## Crystals of four elements: calculated band gap and effective electron mass

The band gap and effective electron mass of 8 crystals of four elements were calculated with PBE, using VASP, and are collected in the table. Structural relaxation preceded the calculations and was carried out with LDA. The mean atomic mass follows from the formula alone and was not calculated.

```
crystal    structure  band gap (eV)  mean atomic mass (u)  electron mass (mₑ)
SiGeSnO6          P2            3.1                  35.0                 0.5
Sr2HfPbO6      Fm-3m            3.0                  65.7                 0.3
Sr2HfSnO6       I4/m            4.6                  56.8                 0.4
LuSc2BiO6     P4/mmm            1.4                  57.0                 0.3
Ba2LaSbS6      Fm-3m            0.4                  72.8                 0.3
SiSnCO6           P2            2.8                  28.3                 0.7
HfSiSnO6          P2            3.7                  46.8                 0.8
AlGaSbAs        P3m1            0.4                  73.3                 0.1
```

For the 4 crystals that contain tin, the band gap averages 3.5 eV. The other crystals average 1.3 eV. Crystals with a larger band gap tend to have a larger effective electron mass. Sr2HfSnO6 and SiSnCO6 depart from this tendency. Sr2HfSnO6 has the larger band gap (4.6 eV against 2.8 eV), yet its effective electron mass (0.4 mₑ) is smaller than that of SiSnCO6 (0.7 mₑ).